This entry records the formation energy, maximum zone-centre phonon frequency without LO shift, bulk modulus and volume per atom of 10 crystals that contain gold. The values came from PET-OMat-S calculations run in UPET 0.3.1.

```
crystal            formation energy (eV/atom)  max. phonon at Γ, no LO shift (cm⁻¹)  bulk modulus (GPa)  volume per atom (Å³)
AuPdSn8 (C222)                          -0.17                                   147                50.0                  25.7
Co3AuSn4 (C2/m)                         -0.07                                   220               106.7                  18.5
In2CoAuSn6 (C2)                         -0.08                                   190                51.4                  24.4
TiCu2Au (P4/mmm)                        -0.11                                   226               135.5                  14.6
Co5AuSn2 (Amm2)                          0.14                                   235               138.6                  14.0
CoAuSi2 (Pmn2_1)                        -0.11                                   410               144.8                  14.3
Sr2Au2SiGe (Pmm2)                       -0.67                                   289                55.2                  25.3
InAuSb2 (P3m1)                           0.03                                   162                43.0                  33.1
Al2In2CoAu (R-3m)                       -0.23                                   335                71.0                  20.0
Mn2NiAuPb2 (R3m)                         0.16                                   205                73.8                  20.7
```

The maximum zone-centre phonon frequency without LO shift was highest for CoAuSi2 (410 cm⁻¹) and lowest for AuPdSn8 (147 cm⁻¹). In most cases, a crystal with a higher maximum zone-centre phonon frequency without LO shift also showed a higher bulk modulus. Against this tendency, the bulk modulus of Sr2Au2SiGe (55.2 GPa) was lower than that of Co3AuSn4 (106.7 GPa), even though Sr2Au2SiGe had the higher maximum zone-centre phonon frequency without LO shift (289 cm⁻¹ against 220 cm⁻¹). The comparison of Al2In2CoAu with TiCu2Au likewise gave an exception. With 335 cm⁻¹, Al2In2CoAu had the higher maximum zone-centre phonon frequency without LO shift (226 cm⁻¹ for TiCu2Au), but its bulk modulus (71.0 GPa) was lower than that of TiCu2Au (135.5 GPa). The mean maximum zone-centre phonon frequency without LO shift was 198 cm⁻¹ among the 4 crystals that contain tin and 271 cm⁻¹ among the rest.